Calculations with PET-OMat-S in UPET provided the density, volume per atom, minimum optical phonon frequency and maximum zone-centre phonon frequency without LO shift of 10 crystals of space group P-3m1, which are presented in the following table.

```
crystal   density (g/cm³)  volume per atom (Å³)  min. optical phonon at Γ (cm⁻¹)  max. phonon at Γ, no LO shift (cm⁻¹)
Fe2N3               6.378                   8.0                            162.9                                1255.7
ZrAlN2              5.687                  10.7                            146.4                                 628.2
TiTa5C6            12.806                  11.1                             70.2                                 668.3
Ti4Ta2CN            8.472                  14.2                             19.4                                 640.4
Al3Ru2              6.004                  15.7                            150.2                                 358.0
Al3Pt2              9.609                  16.3                            105.5                                 343.6
Gd2SeO2             7.719                  18.3                             97.6                                 415.7
Cu2AuSn3            9.046                  20.8                             33.7                                 212.6
Hf2Nb              11.678                  21.3                            -68.1                                 188.6
AuSn2Sb             8.364                  27.6                             42.8                                 106.8
```

For most pairs of crystals in the table, the one with the higher minimum optical phonon frequency has the lower density. An exception is TiTa5C6. Its minimum optical phonon frequency (70.2 cm⁻¹) is higher than that of Ti4Ta2CN (19.4 cm⁻¹), yet its density, 12.806 g/cm³, is higher than the 8.472 g/cm³ of Ti4Ta2CN. The tendency is also not borne out by Al3Pt2 and AuSn2Sb. In this case the crystal with the higher minimum optical phonon frequency, Al3Pt2 at 105.5 cm⁻¹ versus 42.8 cm⁻¹, has the higher density, 9.609 g/cm³ against 8.364 g/cm³.

Where a phonon frequency in the table is listed as negative, it stands for an imaginary frequency, and the structure is accordingly not stable in this form.